# Calculated ionisation energy and band gap of films that contain caesium

The table lists ionisation energy and band gap for 18 films that contain caesium. All values were calculated with HSE06@PBE in GPAW. These calculations start from structures relaxed with another method, PBE.

\begin{tabular}{lrrrr}
\hline
crystal & crystal structure & film & ionisation energy (eV) & band gap (eV) \\
\hline
Cs2HgO2(110) & I4/mmm & 6.4 Å & 4.74 & 3.54 \\
CsGaS2(001) & C2/c & 16.6 Å & 6.01 & 3.69 \\
CsLiTeO4(100) & I-4 & 12.1 Å & 8.03 & 4.52 \\
CsBiF6(11-20) & R-3 & 4.1 Å & 11.24 & 5.32 \\
CsNaCl2(11-20) & R-3m & 6.7 Å & 6.49 & 5.21 \\
CsPbBr3(100) & I4/mcm & 4.2 Å & 6.49 & 2.76 \\
CsKSnCl6(110) & F-43m & 7.4 Å & 8.21 & 4.07 \\
CsRbF2(11-20) & R-3m & 6.3 Å & 6.70 & 5.81 \\
CsInI2(10-10) & P-3m1 & 9.0 Å & 5.65 & 3.24 \\
CsAgCl2(001) & Cmcm & 11.6 Å & 6.66 & 4.20 \\
Cs2SnI4Br2(110) & Imm2 & 6.9 Å & 6.46 & 1.69 \\
Cs2SnCl6(111) & Fm-3m & 12.4 Å & 7.88 & 4.09 \\
CsSbF6(11-20) & R-3 & 4.1 Å & 11.16 & 7.73 \\
Cs2IF(11-20) & R-3m & 7.2 Å & 5.62 & 4.15 \\
Cs3RbK2Au6Se6(010) & – & 11 Å, K at the surface & 4.73 & 2.39 \\
Cs2PdC2(11-20) & P-3m1 & 11.5 Å & 3.12 & 2.05 \\
CsKF2(110) & P4/mmm & 8.8 Å & 6.91 & 6.23 \\
CsKTe3(110) & Cmc2\_1 & 13.9 Å & 4.78 & 1.25 \\
\hline
\end{tabular}

The band gap is largest for CsSbF6(11-20) (7.73 eV) and smallest for CsKTe3(110) (1.25 eV). Crystals with a larger band gap mostly have a higher ionisation energy as well. Cs2HgO2(110) and Cs2SnI4Br2(110) break the trend. The band gap is larger for Cs2HgO2(110) (3.54 eV) than for Cs2SnI4Br2(110) (1.69 eV). The ionisation energy is lower for Cs2HgO2(110) (4.74 eV) than for Cs2SnI4Br2(110) (6.46 eV). The mean band gap is 5.85 eV for the 5 crystals that contain fluorine. It is 3.28 eV for the rest.